Table of ionisation energy and minimum direct gap for films that contain potassium

This table contains 7 films that contain potassium. For each, the ionisation energy and minimum direct gap were calculated with PBE+D3(BJ) in GPAW. The crystal structures were relaxed beforehand with PBEsol.

```
crystal        crystal structure                    film  ionisation energy (eV)  minimum direct gap (eV)
K2Na4S3(111)                   –  11 Å, K at the surface                   2.329                     1.41
KMgSb(10-10)              P6_3mc                   8.3 Å                   2.632                     0.77
CsKS(110)           half-Heusler                  13.7 Å                   3.221                     1.85
KF(110)                rock salt                  20.6 Å                   5.610                     4.71
RbKCl2(11-20)               R-3m                   9.0 Å                   5.748                     4.35
K2BrCl(11-20)               R-3m                   4.5 Å                   5.857                     4.27
K2SiF6(110)                Fm-3m                  11.5 Å                   8.297                     6.89
```

The ionisation energy ranges from 2.329 eV for K2Na4S3(111) to 8.297 eV for K2SiF6(110). As a tendency, the crystals with the larger minimum direct gaps also have the higher ionisation energies. Compared with K2BrCl(11-20), KF(110) has a larger minimum direct gap (4.71 eV against 4.27 eV) but an ionisation energy that is lower (5.610 eV against 5.857 eV). This pair runs against the tendency.